In this section we look at 9 crystals of space group Pm, whose Poisson's ratio, Debye temperature and maximum zone-centre phonon frequency without LO shift were calculated with SevenNet-l3i5 in SevenNet 0.13.0 and are given in the table below.

```
crystal,Poisson's ratio,elastic Debye temperature (K),"max. phonon at Γ, no LO shift (cm⁻¹)"
Mg3CdHg2Te6,0.3415,148.78,235
Zn2Pb2Se3S,0.3587,160.76,268
ZnCdCu2O4,0.4305,231.25,524
NiPd3Ru2Si3,0.3943,330.87,385
Co5Pd3,0.3754,332.17,325
Na2TaNbO6,0.3946,362.53,852
ZrHfSn2O8,0.3345,374.16,657
W2Si3Ge,0.3092,420.94,465
MnCoNi2B4,0.3522,601.29,716
```

In the table, Na2TaNbO6 has the highest maximum zone-centre phonon frequency without LO shift and Mg3CdHg2Te6 the lowest, with values of 852 cm⁻¹ and 235 cm⁻¹ respectively. The table suggests that the Debye temperature generally follows the maximum zone-centre phonon frequency without LO shift: crystals whose maximum zone-centre phonon frequency without LO shift is higher mostly have a Debye temperature that is higher too.

ZnCdCu2O4 is one case that doesn't fit. Its maximum zone-centre phonon frequency without LO shift of 524 cm⁻¹ is higher than the 325 cm⁻¹ of Co5Pd3. Its Debye temperature of 231.25 K is lower than the 332.17 K of Co5Pd3. A further exception appears when we compare Na2TaNbO6 with W2Si3Ge. Although Na2TaNbO6 has a higher maximum zone-centre phonon frequency without LO shift than W2Si3Ge, 852 cm⁻¹ as opposed to 465 cm⁻¹, its Debye temperature is lower, at 362.53 K compared with 420.94 K. If we separate out the 3 crystals that contain oxygen, their mean maximum zone-centre phonon frequency without LO shift comes to 678 cm⁻¹, compared with 399 cm⁻¹ for the others.